# Computed substitution energy and maximum gap near the Fermi level for point defects in crystals that contain selenium

I ran r2SCAN calculations in the unnamed plane-wave code for 13 point defects in crystals that contain selenium, and the table below gives the substitution energy and maximum gap near the Fermi level that came out of them.

| crystal | crystal structure | defect | substitution energy (eV) | max. gap near the Fermi level (eV) |
|---|---|---|---|---|
| Cu2ZnSnSe4 | I-4 | Te-doped, cell of 32 atoms | 2.510 | 0.2 |
| Cd3Hg3Te4Se2 | Cm | Al-doped, cell of 24 atoms | -0.214 | 0.3 |
| GaCuSe2 | I-42d | Hg-doped, cell of 32 atoms | 1.488 | 0.5 |
| Sc2Ge2Te4Se | Cm | Zn-doped, cell of 36 atoms | 3.093 | 0.8 |
| Bi3SbTe3Se3 | – | I-doped, sheet, cell of 20 atoms | 0.434 | 0.9 |
| ZnCu2SiSe4 | I-4 | Au-doped, cell of 32 atoms | 1.936 | 0.9 |
| CdSe | wurtzite | Hg-doped, cell of 36 atoms | 1.057 | 1.0 |
| Cd6Se5S | R3 | Mg-doped, cell of 24 atoms | -1.412 | 1.3 |
| Mo3Se4 | R-3 | I-doped, cell of 28 atoms | 0.024 | 1.3 |
| WMoSe4 | – | Sb-doped, sheet, cell of 36 atoms | 2.228 | 1.4 |
| Mg4ZnHgSe2S4 | Cm | I-doped, cell of 24 atoms | 2.066 | 1.5 |
| ScSiSe3 | – | Ge-doped, sheet, cell of 40 atoms | 0.526 | 1.6 |
| MgSe | zinc blende | Ag-doped, cell of 54 atoms | 3.781 | 2.8 |

The largest maximum gap near the Fermi level belongs to Ag-doped MgSe and the smallest maximum gap near the Fermi level belongs to Te-doped Cu2ZnSnSe4, with values of 2.8 eV and 0.2 eV. As far as this table goes, the substitution energy shows no clear dependence on the maximum gap near the Fermi level. The 3 crystals that contain copper have a mean maximum gap near the Fermi level of 0.5 eV, while the others average 1.3 eV.

Each defect is neutral, and its energy is for atoms exchanged with the pure elements.